Volume per atom and degree of spin polarisation near the Fermi level computed for a set of crystals of three elements

Below are the calculated volume per atom and degree of spin polarisation near the Fermi level of 7 crystals of three elements. The calculations used WC as implemented in GPAW.

```json
[
  {"crystal": "Mn3GaC (Pm-3m)", "volume per atom (Å³)": 10.8, "degree of spin polarisation (%)": 36.7},
  {"crystal": "MnGaNi2 (Heusler)", "volume per atom (Å³)": 11.8, "degree of spin polarisation (%)": 30.8},
  {"crystal": "InFe6Si (R-3m)", "volume per atom (Å³)": 11.9, "degree of spin polarisation (%)": 30.0},
  {"crystal": "NbCo2Pt (P4/mmm)", "volume per atom (Å³)": 13.0, "degree of spin polarisation (%)": 33.4},
  {"crystal": "VNiSi (half-Heusler)", "volume per atom (Å³)": 13.4, "degree of spin polarisation (%)": 78.7},
  {"crystal": "RbMnSb (P4/nmm)", "volume per atom (Å³)": 30.4, "degree of spin polarisation (%)": 15.9},
  {"crystal": "RbMnBi (P4/nmm)", "volume per atom (Å³)": 32.8, "degree of spin polarisation (%)": 33.8}
]
```

- Within this set, there is no evident tendency linking degree of spin polarisation near the Fermi level with volume per atom.
- NbCo2Pt and RbMnBi have nearly the same degree of spin polarisation near the Fermi level (33.4 % and 33.8 %), yet their volumes per atom differ clearly: 13.0 Å³ and 32.8 Å³.
- Of all the entries, VNiSi reaches the highest degree of spin polarisation near the Fermi level and RbMnSb the lowest, with 78.7 % and 15.9 % respectively.